For 10 crystals that contain oxygen, the volume per atom and band gap were calculated with PW91, using VASP. The results are collected in the following table. The mean atomic mass was not a result of the calculations. It followed directly from the formula.

| crystal | structure | volume per atom (Å³) | mean atomic mass (u) | band gap (eV) |
|---|---|---|---|---|
| HfO2 | rutile | 12.7 | 70 | 3.9 |
| MgSc2O4 | spinel | 12.2 | 25 | 3.8 |
| Zn2SnO4 | spinel | 12.0 | 45 | 0.4 |
| SnO2 | rutile | 12.6 | 50 | 0.7 |
| Ba2HfTiO6 | P4/mmm | 14.0 | 60 | 1.7 |
| HfTiO4 | P2_12_12 | 11.4 | 48 | 2.6 |
| GaInCdO4 | Imma | 13.2 | 52 | 1.1 |
| Sr2LaRuO6 | R-3 | 15.1 | 51 | 0.3 |
| GeO2 | rutile | 9.9 | 35 | 1.1 |
| ZrHfSiGeO8 | Pmmm | 11.1 | 42 | 1.3 |

Crystals with a higher mean atomic mass tended to have a larger volume per atom as well. An exception was found in HfO2 and Sr2LaRuO6. Although the mean atomic mass was higher for HfO2 (70 u) than for Sr2LaRuO6 (51 u), the volume per atom of HfO2 was smaller: 12.7 Å³ against 15.1 Å³.